**Effective electron mass and minimum direct gap of crystals of space group F-43m**

I calculated the effective electron mass and minimum direct gap of 6 crystals of space group F-43m with LDA, using GPAW, and collected the results in the following table. For the geometry, structures that had previously been relaxed with r2SCAN were used. The mean atomic mass was not calculated in the runs. It was worked out from the chemical formula.

| crystal | mean atomic mass (u) | electron mass (mₑ) | minimum direct gap (eV) |
|---|---|---|---|
| BeSO4 | 17.5 | 0.707 | 5.992 |
| SnSiO4 | 35.1 | 0.514 | 2.862 |
| TiSiO4 | 23.3 | 3.479 | 4.140 |
| HgSO4 | 49.4 | 0.471 | 1.952 |
| SiGeO4 | 27.5 | 0.548 | 4.341 |
| ZnSO4 | 26.9 | 0.524 | 4.457 |

At the top end, the minimum direct gap of BeSO4 was 5.992 eV. At the bottom end was HgSO4, with a minimum direct gap of 1.952 eV. Crystals with a larger minimum direct gap tended to have a lower mean atomic mass. This did not hold for SiGeO4 and TiSiO4. The minimum direct gap of SiGeO4 was larger, 4.341 eV against 4.140 eV, yet its mean atomic mass was higher, 27.5 u against 23.3 u.